Here 9 crystals of four elements are listed with transverse speed of sound, longitudinal speed of sound and density. These values were calculated in SevenNet 0.13.0 with SevenNet-0. Some crystals in this set exist only on paper. Calculations of this kind cannot tell which ones can be made.

```
crystal             transverse speed of sound (km/s)  longitudinal speed of sound (km/s)  density (g/cm³)
Li4Ag4SO3 (Imm2)                               1.502                                 3.7              4.6
ScFeSb2O6 (R3m)                                2.191                                 4.5              5.0
AlGa2P3O12 (C2)                                3.053                                 4.8              3.0
Ta2NbVO8 (C222)                                2.111                                 5.1              6.6
TaNbAsP (Pm)                                   2.571                                 5.2              9.3
Ba2TiPbO6 (P4/mmm)                             3.277                                 5.6              7.0
La2YAlO6 (P2_1)                                2.987                                 5.6              5.3
Ta2NbCN2 (P3m1)                                3.278                                 6.1             12.1
Zn2SiGeN4 (Pc)                                 4.137                                 7.5              5.4
```

The longitudinal speed of sound and the transverse speed of sound tend to rise together in this table. Compare TaNbAsP with AlGa2P3O12. The longitudinal speed of sound of TaNbAsP is higher: 5.2 km/s against 4.8 km/s. The transverse speed of sound of TaNbAsP is lower: 2.571 km/s against 3.053 km/s. Averaged over the 6 crystals that contain oxygen, the transverse speed of sound is 2.520 km/s. Averaged over the others, it is 3.329 km/s. The transverse speed of sound is highest for Zn2SiGeN4 (4.137 km/s). It is lowest for Li4Ag4SO3 (1.502 km/s).